### Films with (010) faces: calculated minimum direct gap and ionisation energy

Using GPAW with PBE, we calculated the minimum direct gap and ionisation energy of 7 films with (010) faces, and the results are collected in the table. All crystal structures had been relaxed with PBEsol before these calculations.

| crystal | crystal structure | film | minimum direct gap (eV) | ionisation energy (eV) |
|---|---|---|---|---|
| ZrS2(010) | P2_1/c | 6.3 Å | 1.1 | 4.38 |
| AlInAsP(010) | Pm | 14.3 Å | 1.3 | 5.12 |
| Al2GaInN4(010) | – | 12 Å, Ga at the surface | 1.6 | 5.50 |
| BiSI(010) | Pnma | 8.3 Å | 2.0 | 5.73 |
| Ge2SiN4(010) | P2_1/m | 7.6 Å | 1.0 | 5.86 |
| ZrTiS4(010) | P2_1/m | 7.3 Å | 1.1 | 5.99 |
| SrF2(010) | Pnma | 5.7 Å | 6.1 | 7.39 |

In this set, knowing the minimum direct gap of a crystal says little about its ionisation energy. Among all entries, SrF2(010) shows the highest ionisation energy (7.39 eV) and ZrS2(010) the lowest (4.38 eV).